# Volume per atom and lattice parameter c in crystals of space group Cc

This table covers 6 crystals of space group Cc. Its columns give the volume per atom and lattice parameter c. The numbers come from LDA calculations run in Quantum ESPRESSO. The average atomic mass is given for reference. It follows from the formula of each crystal.

```
crystal  mean atomic mass (u)  volume per atom (Å³)  c (Å)
Al2Te3                     87                30.128  7.871
SiS2                       31                21.949  9.515
In2Te3                    122                33.627  8.233
Ga2Te3                    104                29.450  7.830
SiSe2                      62                25.609  9.991
BaSeS                      83                29.275  9.040
```

The mean atomic mass and the volume per atom tend to move together. Where the mean atomic mass is higher, the volume per atom is usually larger too. A few crystals may not follow this. Take Ga2Te3 and Al2Te3 as a counterexample. Their mean atomic mass values are 104 u and 87 u. Their volume per atom values are 29.450 Å³ and 30.128 Å³. So Ga2Te3 has the higher mean atomic mass, but its volume per atom is smaller.